### Results for crystals that contain zirconium: minimum direct gap and density

Below are minimum direct gap and density of 15 crystals that contain zirconium. All values come from r2SCAN calculations run in VASP 6.6.1.

```
crystal               minimum direct gap (eV)  density (g/cm³)
ZrSiO4 (P4/nbm)                          3.91             5.20
SrZrO3 (P4mm)                            4.23             5.25
ZrHfO4 (P4/mmm)                          3.90             8.54
ZrGe3Sn2O9 (Cmmm)                        1.99             5.61
ZrTiGe2O6 (Fm-3m)                        2.00             5.01
Zr2SnPb3O9 (Cmmm)                        3.07             8.33
Zr7N4O8 (P-1)                            3.31             5.83
Zr2Pb3O7 (I4/mmm)                        2.47             8.36
SrZrO3 (R-3c)                            4.31             5.38
Ba4Zr3TiO12 (P4/mmm)                     2.45             6.13
ZrSnPb2Se6 (Cm)                          1.21             5.39
ZrSF2 (P4/mmm)                           1.61             3.15
Ca2ZrPbO6 (Fm-3m)                        3.53             5.51
ZrSeS (Imma)                             0.36             4.44
BaZrAl2O6 (P4/mmm)                       2.54             6.01
```

The minimum direct gap is largest for SrZrO3 (R-3c) and smallest for ZrSeS, at 4.31 eV and 0.36 eV. In this set, the minimum direct gap does not follow the density in any clear way.

SrZrO3 (R-3c) (density 5.38 g/cm³, minimum direct gap 4.31 eV) and ZrSnPb2Se6 (density 5.39 g/cm³, minimum direct gap 1.21 eV) match in density but not in minimum direct gap. The 12 crystals that contain oxygen have a mean minimum direct gap of 3.14 eV. The others average 1.06 eV.